### Density, basal-plane Drude plasma energy, product of resistivity and mean free path and phonon-limited resistivity at 300 K for a set of crystals that contain silver

This data set holds 6 crystals that contain silver with their density, basal-plane Drude plasma energy, product of resistivity and mean free path and phonon-limited resistivity at 300 K, all calculated with r2SCAN using the unnamed plane-wave code.

| crystal | structure | density (g/cm³) | basal-plane Drude plasma energy (eV) | resistivity × mean free path (×10⁻¹⁶ Ω m²) | resistivity from phonons at 300 K (μΩ cm) |
|---|---|---|---|---|---|
| Al3Co2Ag | P4/mmm | 6.572 | 3.83 | 13.8 | 14 |
| In3NiAg | P3m1 | 8.555 | 5.67 | 17.2 | 10 |
| Al3Ni2Ag | P4/mmm | 6.425 | 7.05 | 9.1 | 7 |
| InAg3 | I4/mmm | 9.923 | 8.70 | 9.0 | 5 |
| CuAg2 | I4/mmm | 10.061 | 8.83 | 8.3 | 2 |
| Cu5Ag | P4/mmm | 9.455 | 8.78 | 7.4 | 2 |

The density ranged from 6.425 g/cm³ for Al3Ni2Ag to 10.061 g/cm³ for CuAg2. A higher density tended to go with a higher basal-plane Drude plasma energy in this table. Al3Co2Ag and Al3Ni2Ag did not fit this. The density of Al3Co2Ag was higher (6.572 g/cm³ against 6.425 g/cm³), but its basal-plane Drude plasma energy, 3.83 eV, was lower than the 7.05 eV of Al3Ni2Ag.